**Band gap and effective electron mass in crystals that contain phosphorus**

Below are 10 crystals that contain phosphorus. For each, the band gap and effective electron mass are given. The values come from r2SCAN+rVV10 calculations in VASP 6.6.1. Before these calculations, the structures were relaxed with r2SCAN.

<table>
<tr><th>crystal</th><th>structure</th><th>band gap (eV)</th><th>electron mass (mₑ)</th></tr>
<tr><td>Zr2As3PS12</td><td>Pm</td><td>1.430</td><td>0.870</td></tr>
<tr><td>Sr3P4</td><td>Fdd2</td><td>1.086</td><td>0.746</td></tr>
<tr><td>MgSiAsP</td><td>I2_12_12_1</td><td>1.513</td><td>0.342</td></tr>
<tr><td>Al7As6P</td><td>R3m</td><td>1.697</td><td>0.318</td></tr>
<tr><td>Al4As2PN</td><td>Cm</td><td>0.379</td><td>0.229</td></tr>
<tr><td>Al2In6AsP7</td><td>P3m1</td><td>1.421</td><td>0.113</td></tr>
<tr><td>Cd2Ge2AsP3</td><td>C2</td><td>0.919</td><td>0.076</td></tr>
<tr><td>Cd2GeSnAsP3</td><td>P1</td><td>0.729</td><td>0.063</td></tr>
<tr><td>Cd2Sn2AsP3</td><td>C2</td><td>0.540</td><td>0.049</td></tr>
<tr><td>In6SbAsP4</td><td>C222</td><td>0.442</td><td>0.040</td></tr>
</table>

The effective electron mass is largest for Zr2As3PS12, 0.870 mₑ, and smallest for In6SbAsP4, 0.040 mₑ. The band gap and the effective electron mass tend to rise together. A larger band gap usually comes with a larger effective electron mass. Compare Cd2GeSnAsP3 and Al4As2PN. The band gap of Cd2GeSnAsP3 is larger: 0.729 eV against 0.379 eV. But its effective electron mass is smaller: 0.063 mₑ against 0.229 mₑ. For the 3 crystals that contain cadmium, the effective electron mass averages 0.063 mₑ. The remaining crystals average 0.380 mₑ.